Survey of change in volume per atom and distance to the site's neighbours across point defects in crystals that contain phosphorus

The table below lists the change in volume per atom and distance to the site's neighbours of 14 point defects in crystals that contain phosphorus, calculated with PBE in VASP.

| crystal | crystal structure | defect | change in volume (%) | mean distance to neighbours (Å) |
|---|---|---|---|---|
| GaPO4 | I-4 | Ge-doped, cell of 30 atoms | 3.3 | 1.7627 |
| In6SbAsP4 | Cm | 12.5% Se | 2.5 | 2.7959 |
| BP | R-3m | 12.5% Ge | 2.5 | 2.1048 |
| Al7As5P2 | R3m | Sn-doped, cell of 42 atoms | 1.6 | 2.6603 |
| Al3GaP2N2 | Pm | Se-doped, cell of 32 atoms | 1.1 | 2.4815 |
| GaInAsP | Pmm2 | Sn-doped, −1% biaxial strain in the (001) plane, cell of 32 atoms | 0.7 | 2.6155 |
| InP | zinc blende | 3.7% Sn | 0.7 | 2.5999 |
| AlIn3As2P2 | R3m | 25% Ge | 0.6 | 2.5937 |
| GaB2P3 | I-4m2 | Ge-doped, cell of 30 atoms | 0.6 | 2.0922 |
| TaNbP2 | Cm | 6.25% Si | 0.4 | 2.5774 |
| Al3In3As5P | P3m1 | Fe-doped, cell of 36 atoms | -0.4 | 2.4547 |
| Al2PN | R3m | 7.69% Ge | -0.6 | 2.3838 |
| MgGeP2 | I-42d | Li-doped, cell of 32 atoms | -0.8 | 2.4792 |
| InBP2 | P3m1 | 11.1% Si | -2.1 | 2.2634 |

No clear relation between change in volume per atom and distance to the site's neighbours is apparent in this table. With a change in volume per atom of 3.3 %, Ge-doped GaPO4 stands at the top of the set. InBP2 with 11.1% Si stands at the bottom, with -2.1 %.